## Crystals that contain bromine, calculated effective hole mass and minimum direct gap

For 7 crystals that contain bromine, effective hole mass and minimum direct gap were calculated with LAK using VASP. The results are listed below. Before the calculations, each structure was relaxed with PBE. Unlike the other columns, mean atomic mass follows from the formula alone.

```json
[
  {"crystal": "KAgBr2", "structure": "P-3m1", "hole mass (mₑ)": 1.27, "mean atomic mass (u)": 77, "minimum direct gap (eV)": 3.04},
  {"crystal": "Na3BrCl2", "structure": "P-6m2", "hole mass (mₑ)": 1.21, "mean atomic mass (u)": 37, "minimum direct gap (eV)": 4.60},
  {"crystal": "KAuBr2", "structure": "P-3m1", "hole mass (mₑ)": 1.15, "mean atomic mass (u)": 99, "minimum direct gap (eV)": 1.57},
  {"crystal": "Ca2PbBr6", "structure": "P-3m1", "hole mass (mₑ)": 0.98, "mean atomic mass (u)": 85, "minimum direct gap (eV)": 4.04},
  {"crystal": "In2Tl2IBr2Cl", "structure": "P4mm", "hole mass (mₑ)": 0.48, "mean atomic mass (u)": 120, "minimum direct gap (eV)": 2.08},
  {"crystal": "Cs2SnPbBr3Cl3", "structure": "Pm", "hole mass (mₑ)": 0.24, "mean atomic mass (u)": 94, "minimum direct gap (eV)": 1.92},
  {"crystal": "CsPbBr2Cl", "structure": "P4/mmm", "hole mass (mₑ)": 0.23, "mean atomic mass (u)": 107, "minimum direct gap (eV)": 2.48}
]
```

Crystals with a higher mean atomic mass mostly have a smaller effective hole mass. KAgBr2 and Na3BrCl2 do not fit this pattern. Mean atomic mass is higher for KAgBr2 (77 u against 37 u), while its effective hole mass is larger (1.27 mₑ against 1.21 mₑ). Of the crystals, 4 contain chlorine. Their effective hole mass averages 0.54 mₑ, against 1.13 mₑ for the remainder.